**Crystals that contain bismuth: volume per atom, density and density of states near the Fermi level**

For 7 crystals that contain bismuth, the following table gives the volume per atom, density and density of states near the Fermi level as calculated with PW91 in GPAW 26.7.0.

| crystal | structure | volume per atom (Å³) | density (g/cm³) | DOS within 0.2 eV of the Fermi level (states/eV per atom) |
|---|---|---|---|---|
| BiTe | rock salt | 34.153 | 8.18 | 0.8 |
| BiSe | rock salt | 29.149 | 8.20 | 0.7 |
| Mg2Bi | antifluorite | 30.161 | 4.73 | 0.7 |
| CuAuSnBi | P3m1 | 22.995 | 10.62 | 0.4 |
| LiBi | P4/mmm | 24.144 | 7.42 | 0.3 |
| AgBiSe2 | P4/mmm | 25.336 | 7.78 | 0.3 |
| Bi2TeO2 | I4/mmm | 20.737 | 9.25 | 0.0 |

Where the density of states near the Fermi level is higher, the volume per atom is mostly larger too. An exception is CuAuSnBi: its density of states near the Fermi level of 0.4 states/eV per atom is higher than that of AgBiSe2 (0.3 states/eV per atom), while its volume per atom of 22.995 Å³ is smaller than that of AgBiSe2 (25.336 Å³). The volume per atom is largest for BiTe, at 34.153 Å³, and smallest for Bi2TeO2, at 20.737 Å³.